The table lists the mean nearest-neighbour distance and surface energy of 11 films that contain molybdenum, calculated with PET-MAD-S 1.6 in UPET.

```
crystal         crystal structure    film  mean nearest-neighbour distance (Å)  surface energy (J/m²)
Ta2W2Mo(110)                 I4mm   9.1 Å                               2.6782                   3.05
W3MoSi8(010)                 Immm   7.8 Å                               2.5374                   2.14
HfNb2MoC4(010)               C2/m   6.3 Å                               2.0946                   3.21
Mo2P2O(0001)                 R-3m  18.6 Å                               2.0812                   0.94
TiRuMo2N2(100)               Imm2   4.2 Å                               2.0808                   1.85
Pt2Mo(010)                   Immm   7.9 Å                               2.7010                   2.95
W5Mo(010)                    Cmmm   6.7 Å                               2.6822                   3.44
WMo2(10-10)             CdI2 type   7.7 Å                               2.5695                   3.36
Ti2MoSi6(001)                C222  13.0 Å                               2.5370                   1.93
TiMo2Si6(001)                C222  19.4 Å                               2.5116                   2.01
PtMo(100)                    Pmma  11.2 Å                               2.6680                   2.52
```

The highest surface energy belongs to W5Mo(010), at 3.44 J/m². The lowest belongs to Mo2P2O(0001), at 0.94 J/m². Surface energy and mean nearest-neighbour distance mostly rise together: a higher surface energy usually means a larger mean nearest-neighbour distance. Counterexample: HfNb2MoC4(010) and W3MoSi8(010). Surface energy: 3.21 J/m² and 2.14 J/m². Mean nearest-neighbour distance: 2.0946 Å and 2.5374 Å. So HfNb2MoC4(010) has the higher surface energy and yet the smaller mean nearest-neighbour distance.